# Summary of density of states near the Fermi level and substitution energy for point defects in crystals that contain lithium

Calculations with PBEsol in VASP 6.6.1 were carried out for 7 point defects in crystals that contain lithium, and the resulting density of states near the Fermi level and substitution energy are collected below.

```
crystal    crystal structure                      defect  DOS within 0.4 eV of the Fermi level (states/eV per atom)  substitution energy (eV)
Li3Ga2Ag3              P-6m2  In-doped, cell of 24 atoms                                                       0.34                    −0.059
LiFeO2              I4_1/amd  Zn-doped, cell of 32 atoms                                                       0.60                    −0.457
Li4RhH4                 I4/m  Ni-doped, cell of 36 atoms                                                       0.14                     0.984
LiMgSb          half-Heusler  Si-doped, cell of 24 atoms                                                       0.28                     1.725
LiCo2               P6_3/mmc  Pd-doped, cell of 36 atoms                                                       1.01                    −0.365
LiFeP                 P4/nmm  Ni-doped, cell of 24 atoms                                                       0.38                    −0.267
LiGaPdCl6              P-31c  Co-doped, cell of 36 atoms                                                       0.52                     1.525
```

- Values of the density of states near the Fermi level range from 0.14 states/eV per atom for Ni-doped Li4RhH4 to 1.01 states/eV per atom for Pd-doped LiCo2.
- Crystals with a higher substitution energy tend to have a lower density of states near the Fermi level, though not without exceptions.
- An exception is seen for Co-doped LiGaPdCl6 and In-doped Li3Ga2Ag3: Co-doped LiGaPdCl6 has the higher substitution energy of the two (1.525 eV against −0.059 eV), yet its density of states near the Fermi level is higher (0.52 states/eV per atom against 0.34 states/eV per atom).

The defects considered are neutral, and the energies refer to atoms exchanged with the pure elements.